Memo on change in volume per atom and distance to the site's neighbours of point defects in crystals that contain tungsten

This memo covers 9 point defects in crystals that contain tungsten. For each one the table gives the change in volume per atom and distance to the site's neighbours, calculated with PET-OMat-S in UPET 0.3.1.

| crystal | crystal structure | defect | change in volume (%) | mean distance to neighbours (Å) |
|---|---|---|---|---|
| WPb2O5 | C2/m | Ta-doped, cell of 32 atoms | 0.00 | 1.873 |
| ReW2O9 | P-3m1 | 25% Ta | 0.86 | 1.977 |
| W2C | P-31m | Ti-doped, cell of 27 atoms | -0.08 | 2.122 |
| VWN2 | Pmm2 | Ti-doped, cell of 32 atoms | 0.58 | 2.153 |
| W2MoSi6 | Fmmm | Cr-doped, cell of 27 atoms | -1.21 | 2.584 |
| WSi2 | I4/mmm | 25% Fe | -0.33 | 2.628 |
| ZrWS2 | Pmm2 | 12.5% Se | 1.82 | 2.686 |
| Ba2CaWO6 | I4/m | K-doped, cell of 30 atoms | -0.01 | 3.055 |
| NbW2 | cubic Laves | Na-doped, cell of 24 atoms | 0.49 | 3.160 |

There is no consistent pattern linking change in volume per atom to distance to the site's neighbours among these entries. Na-doped NbW2 has the largest distance to the site's neighbours in the table, at 3.160 Å, and Ta-doped WPb2O5 the smallest distance to the site's neighbours, at 1.873 Å.